## Defect formation energy and gap between filled and empty levels of oxygen vacancies

For 12 oxygen vacancies, we calculated the defect formation energy and gap between filled and empty levels with r2SCAN in GPAW, and the results are collected in the table below.

| crystal | crystal structure | defect | defect formation energy (eV) | gap between filled and empty levels (eV) |
|---|---|---|---|---|
| HfO2 | I4_1/amd | O vacancy, cell of 29 atoms | 1.28 | 1.8 |
| SrO | rock salt | O vacancy, cell of 31 atoms | 0.95 | 0.4 |
| WMoO6 | P4mm | O vacancy (next to 1 Mo), cell of 31 atoms | 3.24 | 0.0 |
| Ba2CoO4 | Pnma | O vacancy (5-fold site), cell of 27 atoms | 2.39 | 0.0 |
| BaTi2PbO6 | Amm2 | O vacancy (site 2 of 4), cell of 29 atoms | 5.27 | 0.4 |
| GeSnO4 | Pnc2 | O vacancy (next to 1 Ge and 2 Sn), cell of 23 atoms | 4.29 | 1.7 |
| BiSbO4 | C2/c | O vacancy (3-fold site), cell of 35 atoms | 3.55 | 2.3 |
| Au2O3 | Fdd2 | O vacancy (2-fold site), cell of 29 atoms | 0.63 | 0.9 |
| Cd6SnO8 | Fm-3m | O vacancy (6-fold site), cell of 29 atoms | 3.43 | 0.0 |
| KCaCO3F | P-6m2 | O vacancy, cell of 27 atoms | 4.78 | 3.8 |
| GeSn3O8 | Pmmm | O vacancy (site 4 of 4), cell of 23 atoms | 4.63 | 0.9 |
| ZrTiPb2O6 | P4mm | O vacancy (next to 2 Ti), cell of 29 atoms | 4.97 | 0.5 |

Of all entries, the O vacancy in BaTi2PbO6 has the highest defect formation energy (5.27 eV) and the O vacancy in Au2O3 the lowest (0.63 eV). For these crystals, knowing the gap between filled and empty levels gives little indication of the defect formation energy. For the neutral defects studied, energies are given relative to the pure elements, with which atoms are exchanged.